For 13 crystals that contain vanadium, the net spin moment per atom and mean nearest-neighbour distance were calculated in GPAW at the PBE+D3(BJ) level and are listed below.

| crystal | structure | net moment per atom (μB) | mean nearest-neighbour distance (Å) |
|---|---|---|---|
| VOF | Pmmn | 0.7 | 1.97 |
| VWS4 | P-3m1 | 0.1 | 2.38 |
| Nb2VWS8 | P3m1 | 0.1 | 2.42 |
| NbV3Se4S4 | P3m1 | 0.2 | 2.43 |
| V2Se3S | P3m1 | 0.3 | 2.44 |
| VPtSe3S | P3m1 | 0.2 | 2.47 |
| VMoSe4 | P-6m2 | 0.1 | 2.50 |
| ZrVSe2S2 | P-3m1 | 0.2 | 2.53 |
| Zr2VSe3S3 | P3m1 | 0.1 | 2.55 |
| VMoTe3S | P3m1 | 0.1 | 2.59 |
| YVSe4 | P-6m2 | 0.2 | 2.68 |
| VInTe4 | P-6m2 | 0.2 | 2.85 |
| VSbTe4 | P-6m2 | 0.2 | 2.86 |

In this set, knowing the mean nearest-neighbour distance of a crystal says little about its net spin moment per atom. At the top of the mean nearest-neighbour distance range sits VSbTe4 with 2.86 Å. At the bottom is VOF with 1.97 Å.